The table below gives the change in volume per atom, distance to the site's neighbours and substitution energy for 9 point defects in crystals that contain molybdenum. All values were obtained from PBE+D3(BJ) calculations carried out in GPAW 26.7.0.

```
crystal     crystal structure                                                                defect  change in volume (%)  mean distance to neighbours (Å)  substitution energy (eV)
W3MoSe3S5                  Cm                                            Bi-doped, cell of 24 atoms                   2.5                           2.8609                       2.3
WMoSe4                  P-6m2  Sb-doped, −1.6% biaxial strain in the (0001) plane, cell of 24 atoms                   1.7                           2.7211                       5.2
Mo2TeSe2S                P3m1  Bi-doped, +1.6% biaxial strain in the (0001) plane, cell of 24 atoms                   0.3                           2.8744                       1.3
WMo3Se8                 P-6m2                                            Ta-doped, cell of 36 atoms                   0.3                           2.5618                      -0.3
WMoTe4                     Pm                                            Bi-doped, cell of 24 atoms                  -0.4                           2.8488                       0.9
W2Mo2Se5S3               P3m1                                            Fe-doped, cell of 36 atoms                  -0.5                           2.3760                       2.6
Mo2SeS3                   R3m                                            Fe-doped, cell of 24 atoms                  -0.6                           2.3375                       2.8
VMoS4                   P-6m2                                            As-doped, cell of 24 atoms                  -0.6                           2.5430                       1.9
Mo2TeS3                 P-6m2                                            As-doped, cell of 36 atoms                  -1.3                           2.5566                       0.0
```

- With a distance to the site's neighbours of 2.8744 Å, Bi-doped Mo2TeSe2S stands at the upper end of the range, while Fe-doped Mo2SeS3, at 2.3375 Å, marks the lower end.
- For the majority of entries, a crystal whose distance to the site's neighbours is larger than that of another also has a larger change in volume per atom.
- This trend is not without exceptions. As-doped Mo2TeS3 has a larger distance to the site's neighbours than Fe-doped W2Mo2Se5S3 (2.5566 Å against 2.3760 Å), yet its change in volume per atom is smaller (-1.3 % against -0.5 %).
- The distance to the site's neighbours of Bi-doped W3MoSe3S5 (2.8609 Å) is close to that of Bi-doped Mo2TeSe2S (2.8744 Å), while the change in volume per atom of Bi-doped W3MoSe3S5 (2.5 %) departs clearly from that of Bi-doped Mo2TeSe2S (0.3 %).

Defect energies are reported for neutral defects, taking the pure elements as the source and sink of exchanged atoms.